Outward shift of the neighbours and defect formation energy of point defects in crystals that contain scandium

We calculated the outward shift of the neighbours and defect formation energy of 9 point defects in crystals that contain scandium with PBEsol, using VASP, and collected the results in the table.

| crystal | crystal structure | defect | mean outward shift of neighbours (Å) | defect formation energy (eV) |
|---|---|---|---|---|
| Y2ScInN4 | R3m | Sc-on-In antisite, cell of 32 atoms | -0.05 | -4.090 |
| Y2Sc2InN5 | R3m | Sc-on-Y antisite (site 1 of 2), cell of 30 atoms | -0.07 | -0.335 |
| NaScCdHg | P4mm | Sc-on-Cd antisite, cell of 32 atoms | 0.02 | 0.784 |
| ScZr2CN2 | P3m1 | C vacancy, cell of 23 atoms | 0.08 | 1.229 |
| ScZnInO4 | R3m | Zn-on-In antisite, cell of 28 atoms | -0.03 | 2.764 |
| LaScIr4 | F-43m | Sc vacancy, cell of 23 atoms | 0.02 | 3.049 |
| Sc3InN4 | P4/mmm | N vacancy (next to 6 Sc), cell of 31 atoms | 0.08 | 3.853 |
| ScZr2InN4 | R3m | In-on-Zr antisite (site 1 of 2), cell of 32 atoms | 0.01 | 5.556 |
| Sc2AlN3 | P-3m1 | Al vacancy, cell of 23 atoms | 0.12 | 8.171 |

The outward shift of the neighbours ranges from -0.07 Å for the Sc-on-Y antisite in Y2Sc2InN5 up to 0.12 Å for the Al vacancy in Sc2AlN3. Where the defect formation energy is higher, the outward shift of the neighbours is usually larger too. The C vacancy in ScZr2CN2 and the In-on-Zr antisite in ScZr2InN4 break the rule: the In-on-Zr antisite in ScZr2InN4 has a higher defect formation energy (5.556 eV against 1.229 eV) and still a smaller outward shift of the neighbours (0.01 Å against 0.08 Å). The 5 crystals that contain indium have a mean outward shift of the neighbours of -0.01 Å, the others one of 0.06 Å.

We treat the defects as neutral and take the pure elements as the source and sink of atoms for their energies.